**Notes on sheets that contain tellurium: layer spacing, ionisation energy, mean nearest-neighbour distance and minimum direct gap**

The table lists 14 sheets that contain tellurium with their layer spacing, ionisation energy, mean nearest-neighbour distance and minimum direct gap. All values were calculated with LDA in SIESTA 5.4.2.

| crystal | form | layer spacing (Å) | ionisation energy (eV) | mean nearest-neighbour distance (Å) | minimum direct gap (eV) |
|---|---|---|---|---|---|
| PbBi2Te4 | 2 layers | 13.766 | 5.14 | 3.11 | 0.566 |
| Bi2Te3 | 3 layers | 10.027 | 5.12 | 3.09 | 0.444 |
| Bi2Te2Se | 3 layers | 9.865 | 5.22 | 3.05 | 0.374 |
| SnSb2Te4 | 2 layers | 13.567 | 4.78 | 3.04 | 0.333 |
| GeBi2Te4 | 2 layers | 13.691 | 4.91 | 3.01 | 0.559 |
| Sb4Te5Se | 2 layers | 9.893 | 4.99 | 3.00 | 0.375 |
| Bi4Te3Se3 | 2 layers | 9.748 | 5.54 | 2.96 | 0.531 |
| Bi2TeSe2 | turned 180°, Se over Bi | 9.738 | 5.73 | 2.94 | 0.719 |
| Sc2Te3 | 3 layers | 9.914 | 5.32 | 2.83 | 0.895 |
| In2Te5 | 2 layers | 6.635 | 5.07 | 2.81 | 1.058 |
| InTe | turned 180°, Te over a hollow | 8.466 | 4.99 | 2.79 | 0.994 |
| WTe2 | 4 layers | 6.857 | 4.78 | 2.72 | 1.089 |
| GaTe | 4 layers | 8.301 | 4.63 | 2.53 | 0.944 |
| GaGeTe | 2 layers | 11.453 | 4.69 | 2.50 | 0.623 |

- Crystals with a larger minimum direct gap tend to have a smaller mean nearest-neighbour distance. The rule is not strict.
- Not every pair follows this. PbBi2Te4 has a minimum direct gap of 0.566 eV, and Sb4Te5Se one of 0.375 eV. The mean nearest-neighbour distance of PbBi2Te4 is larger, however, at 3.11 Å compared with 3.00 Å.
- In2Te5 and GaGeTe also run against the tendency. With 1.058 eV, the minimum direct gap of In2Te5 is larger than the 0.623 eV of GaGeTe. The mean nearest-neighbour distance of In2Te5, at 2.81 Å, is larger than that of GaGeTe, at 2.50 Å.
- The minimum direct gap spans a range from 0.333 eV for SnSb2Te4 to 1.089 eV for WTe2.